**Comparing density and band gap among crystals that contain thallium**

Below, 15 crystals that contain thallium are compared by their density and band gap, each calculated with r2SCAN as implemented in the unnamed plane-wave code.

| crystal | density (g/cm³) | band gap (eV) |
|---|---|---|
| Tl2Cd2CuO6 (I4/mmm) | 8.92 | 0.0 |
| CsTlOs4O12 (I-4m2) | 8.30 | 0.0 |
| ZrTlCuN2 (P-4m2) | 7.10 | 0.0 |
| AlTlNi6N2 (P4/mmm) | 9.21 | 0.0 |
| TlPd3 (I4/mmm) | 13.15 | 0.0 |
| MnTlCuN2 (P-4m2) | 7.08 | 0.0 |
| TlCuSe2 (I-42d) | 6.88 | 0.0 |
| TlBAsP (R3m) | 6.62 | 0.0 |
| InTlTeSe (Ima2) | 6.90 | 1.0 |
| InTlTeS4 (I-4) | 4.99 | 1.3 |
| Cs3KTl4O4 (P1) | 6.58 | 1.7 |
| Cs2TlMoF6 (Fm-3m) | 5.44 | 2.6 |
| VTlO3 (Pbcm) | 6.05 | 3.1 |
| AlTlF4 (P4/mmm) | 6.08 | 4.7 |
| TlAsF6 (R-3) | 5.39 | 5.4 |

Of all entries, TlPd3 shows the highest density, 13.15 g/cm³, and InTlTeS4 the lowest, 4.99 g/cm³. Broadly, crystals with a higher density tend to have a smaller band gap. Not every crystal follows this pattern. Compare AlTlF4 and InTlTeS4, whose density values are 6.08 g/cm³ and 4.99 g/cm³, respectively. Although the density of AlTlF4 is higher, its band gap (4.7 eV) is larger than that of InTlTeS4 (1.3 eV). A similar case is InTlTeSe compared with TlBAsP. Although the density of InTlTeSe is higher (6.90 g/cm³ versus 6.62 g/cm³), its band gap is larger, at 1.0 eV compared with 0.0 eV. Compare Cs2TlMoF6 (density 5.44 g/cm³, band gap 2.6 eV) with TlAsF6 (density 5.39 g/cm³, band gap 5.4 eV): nearly equal in density, yet clearly apart in band gap. The 3 crystals that contain fluorine have a mean density of 5.64 g/cm³, compared with 7.65 g/cm³ for the rest.